For 12 nitrogen vacancies, we calculated the maximum shift of a host atom, outward shift of the neighbours and defect formation energy with PBE, running VASP. Here is what came out.

```
crystal    crystal structure                                                                                        defect  max. shift of a host atom (Å)  mean outward shift of neighbours (Å)  defect formation energy (eV)
Sn3N4                 P6_3/m                                                     N vacancy (site 2 of 2), cell of 27 atoms                           0.15                                 -0.10                         0.786
GaAlN2                  P3m1                                                    N vacancy (next to 4 Ga), cell of 31 atoms                           0.08                                 -0.06                         3.294
Ga2AsN                  P3m1                                                     N vacancy (site 2 of 2), cell of 31 atoms                           0.44                                 -0.04                         1.542
Ga3InN4                 Amm2  N vacancy (next to 3 Ga and 1 In), −0.5% biaxial strain in the (010) plane, cell of 31 atoms                           0.41                                 -0.01                         2.291
Al2Ga2PN3                 Cm                                                     N vacancy (site 3 of 3), cell of 31 atoms                           0.20                                  0.00                         3.225
TaNb2N3                P-6m2                                           N vacancy (next to 3 Nb and 3 Ta), cell of 23 atoms                           0.02                                  0.01                         4.510
HfTiN                   Cmmm                                           N vacancy (next to 4 Hf and 2 Ti), cell of 23 atoms                           0.05                                  0.02                         4.114
Si5GeN8                 R-3m                                                    N vacancy (next to 4 Si), cell of 27 atoms                           0.05                                  0.03                         4.926
HfNbCN                  P3m1                                                                   N vacancy, cell of 35 atoms                           0.10                                  0.04                         2.291
ZrHfTiN3                P3m1                                           N vacancy (next to 3 Hf and 3 Ti), cell of 23 atoms                           0.08                                  0.05                         2.963
Ca3BN3                P4/mmm                                                     N vacancy (5-fold site), cell of 27 atoms                           0.15                                  0.06                         3.970
Sc6AlInN8               Pmmm                                           N vacancy (next to 2 Al and 4 Sc), cell of 31 atoms                           0.12                                  0.09                         3.199
```

None of the other crystals reaches the defect formation energy of the N vacancy in Si5GeN8, which is 4.926 eV, and none goes below that of the N vacancy in Sn3N4, which is 0.786 eV. On the whole, the defect formation energy goes down as the maximum shift of a host atom goes up, although some crystals may not fit the trend. A case that breaks the pattern is the N vacancy in Ca3BN3 next to the N vacancy in ZrHfTiN3. Its maximum shift of a host atom is larger, 0.15 Å compared with 0.08 Å, and still its defect formation energy is higher, 3.970 eV compared with 2.963 eV.